### Computed band gaps for crystals with the wurtzite structure

What follows are the calculated band gaps of 10 crystals with the wurtzite structure. The method was RPBE, and the program was Elk. A separate method, PBEsol, was used to relax the structures first. The mean atomic mass is not a computed result. It follows directly from each formula.

```
crystal	mean atomic mass (u)	band gap (eV)
InSb	118	0.00
InN	64	0.00
WN	99	0.00
InAs	95	0.00
CdSe	96	0.83
InP	73	0.86
SnC	65	1.02
CdS	72	1.41
SiC	20	2.32
BeO	13	7.74
```

In most cases, the crystals with the higher mean atomic mass show the smaller band gap. The tendency does not hold for InP and InN. Of the two, InP has the higher mean atomic mass, at 73 u compared with 64 u. But its band gap of 0.86 eV is larger than the 0.00 eV of InN. A known trait of RPBE is that its band gaps are usually smaller than measured ones.